Given below are density and volume per atom of 8 crystals of space group P1 that contain oxygen, as calculated with PBE using VASP. The mean atomic mass is not a calculated result. It follows from the formula.

```
crystal,mean atomic mass (u),density (g/cm³),volume per atom (Å³)
BO2,14.3,2.2,10.72
Mg2O,21.5,2.2,16.31
Ca2Al2O3,26.0,2.9,15.06
TaAlO3,51.2,7.6,11.16
Be4Cd4Te5O3,73.2,4.3,28.16
Cd3CuO,83.4,8.0,17.27
SnBiO2,89.9,7.6,19.76
Tl3BiO4,110.8,9.6,19.09
```

The volume per atom ranges from 10.72 Å³ for BO2 to 28.16 Å³ for Be4Cd4Te5O3. A higher mean atomic mass mostly goes with a larger volume per atom here. Compare TaAlO3 (mean atomic mass 51.2 u, volume per atom 11.16 Å³) with Mg2O (mean atomic mass 21.5 u, volume per atom 16.31 Å³). TaAlO3 has the higher mean atomic mass, yet the smaller volume per atom. One more exception concerns Tl3BiO4 and Be4Cd4Te5O3. The mean atomic mass is higher for Tl3BiO4 (110.8 u) than for Be4Cd4Te5O3 (73.2 u), while the volume per atom of Tl3BiO4 (19.09 Å³) is smaller than that of Be4Cd4Te5O3 (28.16 Å³).